**Crystals that contain platinum, minimum optical phonon frequency and electron–phonon coupling constant**

The table below holds the minimum optical phonon frequency and electron–phonon coupling constant for 6 crystals that contain platinum. All values are computed with PBEsol in the unnamed code.

<table>
<tr><th>crystal</th><th>structure</th><th>min. optical phonon at Γ (cm⁻¹)</th><th>electron–phonon coupling λ</th></tr>
<tr><td>PtRh3</td><td>Cu3Au type</td><td>162.7</td><td>0.39</td></tr>
<tr><td>Pd3Pt</td><td>Cu3Au type</td><td>141.9</td><td>0.38</td></tr>
<tr><td>TaPt</td><td>P4/mmm</td><td>119.2</td><td>0.34</td></tr>
<tr><td>TaPt</td><td>P4/nmm</td><td>114.3</td><td>0.39</td></tr>
<tr><td>Au3Pt</td><td>Cu3Au type</td><td>96.0</td><td>0.17</td></tr>
<tr><td>AlCuPt2</td><td>I4/mmm</td><td>95.4</td><td>0.17</td></tr>
</table>

In this table PtRh3 reaches the highest minimum optical phonon frequency, 162.7 cm⁻¹, while AlCuPt2 has the lowest minimum optical phonon frequency, 95.4 cm⁻¹. Most crystals with a larger electron–phonon coupling constant also come out with a higher minimum optical phonon frequency. This does not hold for TaPt (P4/nmm) and Pd3Pt: TaPt (P4/nmm) has the larger electron–phonon coupling constant of the two, 0.39 against 0.38, and still the lower minimum optical phonon frequency, 114.3 cm⁻¹ against 141.9 cm⁻¹.